For 6 crystals of space group P4mm, the formation energy, elastic constant C33, elastic constant C13 and bulk modulus were calculated with LDA, using VASP 6.6.1, and the results are collected in the table.

```
crystal,formation energy (eV/atom),C33 (GPa),C13 (GPa),bulk modulus (GPa)
CsKHI,-0.97,21.83,7.0,12.0
BaCaCl2F2,-3.47,90.96,51.1,62.9
NaTi2BiO6,-2.79,106.42,90.7,118.0
Sr2HfTiO6,-3.68,259.98,97.8,173.4
HfCrW2N2,-0.90,552.61,192.7,334.8
Nb2Cr2CN,-0.72,565.31,159.6,314.8
```

Sorted by bulk modulus, the crystals stand in exactly the same order as when sorted by elastic constant C13, with no exception. In the elastic constant C13 column, the top value is found for HfCrW2N2 and the bottom value for CsKHI, 192.7 GPa and 7.0 GPa respectively.